**Listing of elastic constant C33 and volume per atom for crystals that contain indium**

Runs with PBE+D3(BJ) in Quantum ESPRESSO 7.5 give the elastic constant C33 and volume per atom of 8 crystals that contain indium shown below.

```
crystal  structure  C33 (GPa)  volume per atom (Å³)
GaInSeS        R3m       38.9                 24.99
GaInS2       P-3m1       40.4                 23.77
InN       wurtzite      214.1                 15.78
InSe         P-6m2       34.8                 29.18
GaInSe2        R3m       35.8                 26.58
LiInO2      P4/nmm      251.5                 11.48
In2AsP       P-4m2       83.0                 26.98
In2TeSe        R3m       34.5                 31.98
```

The highest elastic constant C33 belongs to LiInO2 (251.5 GPa), the lowest to In2TeSe (34.5 GPa). Across the table, elastic constants C33 and volumes per atom mostly move in opposite directions.

Exceptions exist, among them In2AsP and GaInSeS. The elastic constant C33 of In2AsP is higher (83.0 GPa versus 38.9 GPa), while its volume per atom is larger (26.98 Å³ versus 24.99 Å³). Averaged over the 4 crystals that contain selenium, the elastic constant C33 is 36.0 GPa. The others average 147.2 GPa.